**Minimum optical phonon frequency, maximum zone-centre phonon frequency without LO shift and band gap of crystals of space group P3m1**

Calculated values, PBE in Quantum ESPRESSO: minimum optical phonon frequency, maximum zone-centre phonon frequency without LO shift and band gap for 16 crystals of space group P3m1, one row per crystal.

| crystal | min. optical phonon at Γ (cm⁻¹) | max. phonon at Γ, no LO shift (cm⁻¹) | band gap (eV) |
|---|---|---|---|
| BeCd2SeS2 | 38.1 | 577 | 1.5 |
| LiAuCl2 | -77.0 | 330 | 1.2 |
| AlIn2P3 | 50.0 | 417 | 1.0 |
| ScInPN | 92.3 | 454 | 0.8 |
| Zn3CdSe2S2 | 35.1 | 304 | 0.7 |
| TiCdSbN | 67.6 | 799 | 0.4 |
| B3SbP2 | 124.7 | 778 | 0.3 |
| ScCuTe2 | 65.3 | 220 | 0.2 |
| MoSiC2 | 157.2 | 761 | 0.0 |
| In2PN | 59.7 | 468 | 0.0 |
| MgHg3Te2S2 | 14.7 | 326 | 0.0 |
| HfMoCN | 135.6 | 697 | 0.0 |
| Hg2TeSe | 18.2 | 148 | 0.0 |
| In2SbAs | 32.7 | 193 | 0.0 |
| GaInAs2 | 45.1 | 233 | 0.0 |
| MgSnP2 | 65.0 | 373 | 0.0 |

TiCdSbN has the highest maximum zone-centre phonon frequency without LO shift in the table (799 cm⁻¹), and Hg2TeSe has the lowest maximum zone-centre phonon frequency without LO shift (148 cm⁻¹). Where the maximum zone-centre phonon frequency without LO shift is higher, the minimum optical phonon frequency is usually higher too. The rule is not strict. One exception is BeCd2SeS2: its maximum zone-centre phonon frequency without LO shift is higher than that of ScCuTe2 (577 cm⁻¹ against 220 cm⁻¹), yet its minimum optical phonon frequency is lower (38.1 cm⁻¹ against 65.3 cm⁻¹). I split the table: the 3 crystals that contain tellurium average 231 cm⁻¹ in maximum zone-centre phonon frequency without LO shift, the remaining ones 491 cm⁻¹.

I have written imaginary phonon frequencies as negative values in the table. A structure with any of them is not stable in this form.